**Crystals with the cubic Laves structure: minimum optical phonon frequency, maximum zone-centre phonon frequency without LO shift and volume per atom**

The minimum optical phonon frequency, maximum zone-centre phonon frequency without LO shift and volume per atom shown below were computed for 15 crystals with the cubic Laves structure using MACE-MPA-0 in MACE. The column for mean atomic mass is derived from the chemical formula rather than from the calculations.

| crystal | mean atomic mass (u) | min. optical phonon at Γ (cm⁻¹) | max. phonon at Γ, no LO shift (cm⁻¹) | volume per atom (Å³) |
|---|---|---|---|---|
| CsZn2 | 87.9 | -56.7 | 68.25 | 31.0 |
| KAs2 | 63.0 | -111.0 | 135.77 | 24.2 |
| YAl2 | 47.6 | 113.9 | 317.18 | 20.4 |
| ZrTa2 | 151.0 | 52.6 | 108.28 | 20.3 |
| HfTa2 | 180.1 | 61.8 | 128.92 | 20.0 |
| CaPt2 | 143.4 | 72.2 | 201.87 | 19.0 |
| MgAl2 | 26.1 | 113.0 | 302.25 | 18.8 |
| YIr2 | 157.8 | 76.9 | 219.30 | 18.2 |
| MgZn2 | 51.7 | 60.2 | 231.25 | 16.6 |
| MgRu2 | 75.5 | -69.0 | 242.49 | 16.0 |
| NbZn2 | 74.6 | 104.0 | 296.01 | 15.2 |
| TiZn2 | 59.5 | 88.5 | 273.77 | 15.1 |
| TaZn2 | 103.9 | 102.4 | 305.67 | 14.8 |
| TaFe2 | 97.5 | 128.9 | 307.80 | 13.2 |
| TiNi2 | 55.1 | 49.5 | 387.54 | 12.7 |

Among these crystals, TiNi2 has the highest maximum zone-centre phonon frequency without LO shift, at 387.54 cm⁻¹, while CsZn2 has the lowest, at 68.25 cm⁻¹. A larger volume per atom generally goes along with a lower maximum zone-centre phonon frequency without LO shift in this set. An example of an exception is provided by YAl2 and MgZn2. The volume per atom is larger for YAl2 (20.4 Å³) than for MgZn2 (16.6 Å³), but the maximum zone-centre phonon frequency without LO shift is higher for YAl2, at 317.18 cm⁻¹ against 231.25 cm⁻¹. A second exception concerns MgAl2 and MgRu2. Although MgAl2 has the larger volume per atom (18.8 Å³ against 16.0 Å³), its maximum zone-centre phonon frequency without LO shift is higher than that of MgRu2 (302.25 cm⁻¹ against 242.49 cm⁻¹). Although the volume per atom of YAl2 (20.4 Å³) is close to that of ZrTa2 (20.3 Å³), the maximum zone-centre phonon frequency without LO shift is quite different: 317.18 cm⁻¹ for YAl2 against 108.28 cm⁻¹ for ZrTa2. When reading the phonon frequencies in this table, it helps to recall that a negative value marks an imaginary frequency. This tells us that the structure would not remain stable in this form.